### Crystals with the antifluorite structure that contain selenium and their calculated band gaps

Listed here are 6 crystals with the antifluorite structure that contain selenium together with their band gaps, which were computed with PBEsol using FLEUR. The crystal structures used here had been relaxed beforehand with r2SCAN. The mean atomic mass is fixed by the formula of each crystal and is therefore not a calculated quantity.

\begin{tabular}{lrr}
\hline
crystal & mean atomic mass (u) & band gap (eV) \\
\hline
Ag2Se & 98 & 0.000 \\
Rb2Se & 83 & 1.748 \\
Cu2Se & 69 & 0.000 \\
K2Se & 52 & 2.052 \\
Na2Se & 42 & 2.011 \\
Li2Se & 31 & 2.829 \\
\hline
\end{tabular}

The band gap varies without a consistent direction in the series Li2Se 2.829 eV, Na2Se 2.011 eV, K2Se 2.052 eV, Rb2Se 1.748 eV. The band gap and the mean atomic mass tend to move in opposite directions: where the band gap is larger, the mean atomic mass is mostly lower. This is not without exceptions. Rb2Se, whose band gap of 1.748 eV is larger than that of Cu2Se (0.000 eV), has a mean atomic mass of 83 u, which is higher than the 69 u of Cu2Se.